The table below collects the elastic constant C44 and volume per atom of 10 crystals of space group P-6m2, all of which were calculated with PET-MAD-S 1.6 in UPET.

```
crystal    C44 (GPa)  volume per atom (Å³)
CaLiY6          11.9                32.642
Ge2Pb           17.6                29.155
HfPt4Ge         18.4                16.282
Ti4InSnC2       91.1                14.986
Zr2TaNbN4      166.9                11.256
ZrTaN2         176.4                11.198
Nb2Mo3N5       113.4                10.415
TaW2N3          82.6                10.344
HfVN2          161.6                10.030
Cr2CO          209.9                 8.363
```

Within this set, CaLiY6 has the largest volume per atom, at 32.642 Å³, whereas Cr2CO has the smallest volume per atom, at 8.363 Å³. On the whole, crystals with a larger volume per atom tend to have a lower elastic constant C44, although the tendency is not without exceptions.

Zr2TaNbN4 runs against this tendency: its volume per atom of 11.256 Å³ is larger than that of TaW2N3 (10.344 Å³), yet its elastic constant C44, 166.9 GPa, is higher than the 82.6 GPa found for TaW2N3. Likewise, ZrTaN2 has a larger volume per atom than HfVN2, with 11.198 Å³ as opposed to 10.030 Å³, but its elastic constant C44 is higher: 176.4 GPa for ZrTaN2 and 161.6 GPa for HfVN2. The 5 crystals that contain nitrogen have a mean volume per atom of 10.649 Å³, while the remaining ones have a mean of 20.286 Å³.